The table lists mean nearest-neighbour distance and surface energy for 10 films with (110) faces, all computed with PET-OMat-S in UPET.

| crystal | crystal structure | film | mean nearest-neighbour distance (Å) | surface energy (J/m²) |
|---|---|---|---|---|
| SrAg2(110) | Imma | 8.2 Å | 2.96 | 0.62 |
| Mg2Si(110) | antifluorite | 11.2 Å | 2.72 | 0.79 |
| TiNb2Mo3(110) | P4/mmm | 6.7 Å | 2.71 | 2.35 |
| LiPd(110) | CsCl type | 10.4 Å | 2.56 | 1.01 |
| InP(110) | zinc blende | 6.2 Å | 2.56 | 0.62 |
| VNiPt(110) | Imm2 | 8.7 Å | 2.52 | 2.05 |
| Al2CoRh(110) | P4/mmm | 4.2 Å | 2.47 | 1.96 |
| ZnSe(110) | zinc blende | 14.2 Å | 2.45 | 0.30 |
| TaNbC2(110) | P4/mmm | 8.9 Å | 2.16 | 1.15 |
| GaN(110) | zinc blende | 6.4 Å | 1.91 | 1.71 |

In this set, the mean nearest-neighbour distance shows no clear trend with the surface energy.